For 11 crystals of three elements, the mean nearest-neighbour distance, effective electron mass and formation energy were calculated with PBE+D3(BJ) using CP2K, and the results are collected in the table below. The mean atomic mass column is taken from the formula rather than from the calculations.

```
crystal,mean nearest-neighbour distance (Å),mean atomic mass (u),electron mass (mₑ),formation energy (eV/atom)
NaLi2F3 (Immm),2.0255,15.6,0.7,-2.91
AlBN2 (P-6m2),1.6541,16.5,0.8,-0.43
AlSbO4 (P3_221),1.7911,35.5,0.5,-1.70
LiAlSe2 (R3m),2.3571,48.0,0.2,-0.96
HgSO4 (F-43m),1.6118,49.4,0.4,-0.72
Ga3InP4 (R3m),2.3820,56.0,0.1,-0.37
Ga2SeS (R3m),2.4158,62.6,0.2,-0.66
LiAlTe2 (R3m),2.5720,72.3,0.1,-0.64
SnSeS (P3m1),2.6745,76.6,0.3,-0.41
In2SeS (P-6m2),2.6061,85.2,0.1,-0.55
In4Se3S (P3m1),2.6366,91.0,0.1,-0.52
```

The mean nearest-neighbour distance ranges from 1.6118 Å for HgSO4 to 2.6745 Å for SnSeS. Sorting the table by mean atomic mass shows the mean nearest-neighbour distance generally increasing as well, with some exceptions. Compare HgSO4 with NaLi2F3: the former has the higher mean atomic mass, at 49.4 u against 15.6 u, but its mean nearest-neighbour distance of 1.6118 Å is smaller than the 2.0255 Å of NaLi2F3.